### Crystals that contain ruthenium and their volume per atom and density

The calculations cover 8 crystals that contain ruthenium. They were run with r2SCAN in VASP. The table collects the resulting volume per atom and density. The mean atomic mass is not a calculated result. It follows directly from the formula.

```
crystal    structure  mean atomic mass (u)  volume per atom (Å³)  density (g/cm³)
In2Ru    cubic Laves                110.24                 19.57             9.35
RuBi3      ReO3 type                182.00                 37.47             8.07
RuS3      Cu3Au type                 49.31                 15.01             5.46
CoRu3     Cu3Au type                 90.54                 12.76            11.78
TaRu          P4/mmm                141.01                 15.76            14.86
TaRu       CsCl type                141.01                 15.78            14.84
AlRu          P4/mmm                 64.03                 13.26             8.02
NbRu          P4/mmm                 96.99                 15.80            10.19
```

RuBi3 has the largest volume per atom here, 37.47 Å³. CoRu3 has the smallest, 12.76 Å³. Crystals with a larger volume per atom mostly have a higher mean atomic mass as well. This is a tendency, not a strict rule. An exception appears with RuS3 and CoRu3. Of the two, RuS3 has the larger volume per atom: 15.01 Å³ versus 12.76 Å³. Its mean atomic mass, however, is lower: 49.31 u versus 90.54 u.